**Crystals that contain nitrogen: effective hole mass and effective electron mass**

Calculations with SCAN in VASP provided the effective hole mass and effective electron mass for the 6 crystals that contain nitrogen in the following table. The crystal structures were relaxed with PBE before these calculations. The mean atomic mass is not a result of the calculations but follows directly from the formula.

| crystal | structure | mean atomic mass (u) | hole mass (mₑ) | electron mass (mₑ) |
|---|---|---|---|---|
| TaNbN2 | Imm2 | 75.5 | 0.179 | 0.5 |
| TaN | I4_1md | 97.5 | 0.179 | 0.5 |
| Al5P4N | Imm2 | 27.3 | 0.437 | 0.4 |
| Ge4SN4O | Cm | 39.5 | 2.078 | 0.3 |
| ScAl3In2N6 | Cm | 36.6 | 1.181 | 0.3 |
| YGaN2 | Pmc2_1 | 46.7 | 1.239 | 0.2 |

On the whole, the effective electron mass runs against the effective hole mass, with a larger effective hole mass usually accompanied by a smaller effective electron mass. One case against the tendency: Ge4SN4O, with a larger effective hole mass than YGaN2 (2.078 mₑ against 1.239 mₑ), has an effective electron mass of 0.3 mₑ, which is larger than the 0.2 mₑ of YGaN2.